Take 9 crystals of space group P1. Their formation energy, band gap and volume per atom were worked out with PBE in GPAW 26.7.0, and that is what the table shows.

```
crystal       formation energy (eV/atom)  band gap (eV)  volume per atom (Å³)
SiGe                              0.1808           0.00                19.851
NbWMo2Si4Ge4                     -0.2648           0.00                14.773
TaNbGeSe                         -0.4302           0.00                17.769
Si3GeC2S2O2                      -0.6333           2.29                16.742
Ga4SeS5                          -0.6510           1.41                23.294
Na3AgGe2S6                       -0.6842           1.47                25.187
Cs4Ga3BSe12                      -0.7496           1.61                34.302
ScInSiGeO7                       -2.3411           3.18                12.650
ZrTi2Si3O12                      -2.8796           4.04                17.060
```

Cs4Ga3BSe12 comes out with the largest volume per atom in the table, 34.302 Å³, while ScInSiGeO7 has the smallest, 12.650 Å³. Knowing the band gap of a crystal here doesn't tell you much about its volume per atom, since the two aren't related in any obvious way. The mean volume per atom is 16.215 Å³ for the 5 crystals that contain silicon and 25.138 Å³ for all the rest.

With PBE, volumes usually come out slightly larger than measured, which makes the densities slightly too low.